**Films that contain vanadium: calculated work function, surface energy, density of states near the Fermi level and mean nearest-neighbour distance**

For 9 films that contain vanadium, the work function, surface energy, density of states near the Fermi level and mean nearest-neighbour distance given in the table were obtained from r2SCAN calculations performed with the unnamed plane-wave code.

```
crystal         crystal structure   film  work function (eV)  surface energy (J/m²)  DOS within 0.2 eV of the Fermi level (states/eV per atom)  mean nearest-neighbour distance (Å)
HfVO4(010)                   Cmmm  9.9 Å                 5.1                  0.961                                                      0.212                                1.933
ZrV2CN2(11-20)               P3m1  9.1 Å                 3.3                  2.159                                                      0.495                                1.972
NbVC2(11-20)                P-6m2  7.3 Å                 3.6                  2.482                                                      0.391                                2.031
HfVN2(11-20)                P-6m2  8.9 Å                 3.9                  2.153                                                      0.474                                2.042
TiVCo2Si2(100)             Pmn2_1  7.2 Å                 4.6                  2.989                                                      0.945                                2.279
VCrAs2(010)                Pmc2_1  6.2 Å                 3.4                  2.272                                                      0.811                                2.353
VNi2(100)                    Immm  7.5 Å                 4.4                  2.862                                                      0.975                                2.385
HfVSi4(010)                  Amm2  3.6 Å                 4.6                  2.014                                                      0.949                                2.412
VAl3(100)                  I4/mmm  7.5 Å                 4.4                  2.114                                                      0.721                                2.633
```

Among the crystals in the table, VAl3(100) has the largest mean nearest-neighbour distance (2.633 Å), whereas HfVO4(010) has the smallest (1.933 Å). Across the table, the mean nearest-neighbour distance generally follows the density of states near the Fermi level: where the density of states near the Fermi level is higher, the mean nearest-neighbour distance is usually larger too. For TiVCo2Si2(100) and VAl3(100) the tendency does not hold. With 0.945 states/eV per atom, the density of states near the Fermi level of TiVCo2Si2(100) is higher than the 0.721 states/eV per atom of VAl3(100), yet its mean nearest-neighbour distance, 2.279 Å, is smaller than 2.633 Å.